The distance to the site's neighbours and change in volume per atom of point defects in crystals that contain indium

My calculations with optB88-vdW in CP2K 2026.2 gave the distance to the site's neighbours and change in volume per atom of the 15 point defects in crystals that contain indium shown in the table.

| crystal | crystal structure | defect | mean distance to neighbours (Å) | change in volume (%) |
|---|---|---|---|---|
| Ga3In3Sb5P | Pm | 10% Si | 2.594 | -2.3 |
| InCuSe2 | I-42d | 25% Si | 2.491 | -2.3 |
| GaIn5As4P2 | Cm | Al-doped, cell of 24 atoms | 2.468 | -2.2 |
| ZrInFeCo | F-43m | 25% Ta | 2.633 | -1.5 |
| InAu2Bi | P-6m2 | 25% Ag | 2.939 | -1.3 |
| YSc2InN4 | Pmmm | Ge-doped, cell of 32 atoms | 2.237 | -1.3 |
| In2SbAs | I-42d | P-doped, cell of 32 atoms | 2.631 | -0.7 |
| In4PbTe3 | I4/mcm | 8.33% Br | 3.596 | -0.2 |
| Nb6AlIn | Pm-3 | 4.17% Ta | 3.059 | -0.1 |
| YSc2In2N5 | R3m | 16.7% Zr | 2.274 | 0.4 |
| In3CuP2Te2 | P-4m2 | Ge-doped, cell of 32 atoms | 2.628 | 0.8 |
| CaIn2Si2 | P4mm | 25% La | 3.309 | 1.0 |
| InSe | R3m | Pb-doped, cell of 28 atoms | 2.912 | 1.1 |
| In3Pd2 | P-3m1 | 11.1% Pb | 2.929 | 3.2 |
| LiInO | P4/mmm | 25% Mg, −1.5% biaxial strain in the (001) plane | 2.048 | 5.1 |

At the top of the range for distance to the site's neighbours is In4PbTe3 with 8.33% Br with 3.596 Å, and at the bottom is LiInO with 25% Mg with 2.048 Å. For these crystals, knowing the change in volume per atom does not tell me much about the distance to the site's neighbours.